Entries: 12 crystals that contain gold. Columns: shear modulus and minimum optical phonon frequency, as calculated with PET-OMat-S in UPET.

| crystal | structure | shear modulus (GPa) | min. optical phonon at Γ (cm⁻¹) |
|---|---|---|---|
| LiAuIr | Imma | 49 | 28.4 |
| AgAu3 | Cu3Au type | 18 | 77.9 |
| Al4AuPd | Cccm | 27 | 54.7 |
| Ag2AuIr | Pmm2 | 29 | 39.1 |
| In3Ni2Au | Cmmm | 36 | 56.3 |
| FeAuSi2 | Pmn2_1 | 61 | 65.5 |
| NiAu3 | Cu3Au type | 25 | 77.9 |
| Au3Pd | Cu3Au type | 23 | 86.1 |
| CuAu3Sn4 | P-3m1 | 23 | 36.6 |
| In2NiAu | P2/m | 29 | 39.8 |
| AlNi6Au | P4/mmm | 70 | 111.0 |
| ScHfGaAu | F-43m | 21 | 53.3 |

The shear modulus spans 18 GPa (AgAu3) to 70 GPa (AlNi6Au). Knowing the minimum optical phonon frequency of a crystal here says little about its shear modulus.